# Copper vacancies in crystals that contain copper compared by outward shift of the neighbours, defect formation energy and maximum shift of a host atom

The table lists the outward shift of the neighbours, defect formation energy and maximum shift of a host atom of 8 copper vacancies in crystals that contain copper. All values were calculated with PET-OMat-S in UPET.

| crystal | crystal structure | defect | mean outward shift of neighbours (Å) | defect formation energy (eV) | max. shift of a host atom (Å) |
|---|---|---|---|---|---|
| AlInCu2O4 | Pnnm | Cu vacancy, cell of 31 atoms | 0.06 | 0.85 | 0.084 |
| InCuSe2 | P-4m2 | Cu vacancy, cell of 31 atoms | -0.06 | 0.34 | 0.083 |
| CuP2 | P2_1/c | Cu vacancy, cell of 23 atoms | -0.03 | 0.12 | 0.207 |
| NiCu | R-3m | Cu vacancy, cell of 31 atoms | -0.03 | 1.36 | 0.048 |
| NiCu5Sn2 | Pmm2 | Cu vacancy (site 2 of 3), cell of 31 atoms | -0.02 | 0.43 | 0.106 |
| GaCuS2 | I-42d | Cu vacancy, cell of 31 atoms | -0.06 | 0.44 | 0.078 |
| SrCu2Sb2 | P4/nmm | Cu vacancy (4-fold site), cell of 29 atoms | -0.01 | 0.13 | 0.067 |
| CoCu | WC type | Cu vacancy, cell of 35 atoms | -0.03 | 1.07 | 0.043 |

The outward shift of the neighbours and the maximum shift of a host atom show no clear relation in this table. Each defect is neutral. The pure elements serve as the source and sink of atoms in the energies.